Computed volume per atom, density and estimated Vickers hardness of selected crystals with the wurtzite structure

Calculations with CHGNet 0.3.0 in the chgnet package provide the volume per atom, density and estimated Vickers hardness of the 7 crystals with the wurtzite structure compiled below.

```
crystal  volume per atom (Å³)  density (g/cm³)  estimated Vickers hardness (GPa)
InN                     16.09            6.646                              4.48
GaN                     11.67            5.955                              9.70
GaSb                    29.82            5.330                              1.00
InAs                    29.73            5.299                              0.78
GaAs                    23.97            5.011                              0.80
GaP                     20.82            4.016                              2.44
BP                      11.69            2.967                              4.12
```

The estimated Vickers hardness ranges from 0.78 GPa for InAs to 9.70 GPa for GaN. Crystals with a higher estimated Vickers hardness tend to have a smaller volume per atom. Comparing InN with BP gives a counterexample. The estimated Vickers hardness of InN (4.48 GPa) exceeds that of BP (4.12 GPa), while the volume per atom of InN (16.09 Å³) is larger than that of BP (11.69 Å³).